# Table of density of states near the Fermi level and Fermi velocity for crystals of two elements

Below are 7 crystals of two elements. Their density of states near the Fermi level and Fermi velocity were computed at the r2SCAN+rVV10 level with VASP. All crystal structures had been optimized with rVV10 before the calculations. One column is not a calculated result. The mean atomic mass follows from the formula of each crystal.

```
crystal  structure  mean atomic mass (u)  DOS within 0.2 eV of the Fermi level (states/eV per atom)  mean Fermi velocity (×10⁵ m/s)
FeS         P4/nmm                  44.0                                                      0.480                            3.40
NiCl2       P4/mmm                  43.2                                                      0.695                            2.87
CuO         P4/nmm                  39.8                                                      0.483                            4.96
GeSe2    CdI2 type                  76.9                                                      0.205                            3.27
PtSe2    CdI2 type                 117.7                                                      0.173                            3.76
CrSe2        P-3m1                  70.0                                                      0.501                            4.65
TaSe2    CdI2 type                 113.0                                                      0.534                            5.08
```

The highest Fermi velocity in the table belongs to TaSe2, at 5.08 ×10⁵ m/s. The lowest belongs to NiCl2, at 2.87 ×10⁵ m/s. Sorting by the mean atomic mass does not put the Fermi velocity in any clear order. The two quantities appear unrelated here.